**A table of films that contain molybdenum with their density of states near the Fermi level and work function**

The table below lists the density of states near the Fermi level and work function of 10 films that contain molybdenum, as calculated with PBE in VASP 6.6.1. The geometries were not optimized anew: they had been relaxed beforehand with LDA.

| crystal | crystal structure | film | DOS within 0.2 eV of the Fermi level (states/eV per atom) | work function (eV) |
|---|---|---|---|---|
| TiMo(010) | Cmme | 9.1 Å | 1.4 | 4.56 |
| Ta5W7Mo2(100) | – | 11 Å, Mo at the surface | 1.2 | 4.08 |
| NbMoAs2(100) | Imm2 | 8.3 Å | 0.8 | 4.32 |
| Mo2P2O(0001) | R-3m | 12.4 Å | 0.8 | 4.77 |
| MoP(10-10) | NiAs type | 5.5 Å | 0.7 | 4.73 |
| Mo2N(10-11) | R-3m | 9.8 Å | 0.6 | 3.98 |
| Al6CuIrMo(100) | I4mm | 8.0 Å | 0.5 | 4.35 |
| NiMo2B2(010) | Immm | 6.7 Å | 0.5 | 5.06 |
| WMoSi4(110) | P4/mmm | 9.0 Å | 0.4 | 4.27 |
| MoSiGe(100) | Pmn2_1 | 10.1 Å | 0.2 | 4.57 |

In this table, the work function and the density of states near the Fermi level show no clear relation to each other.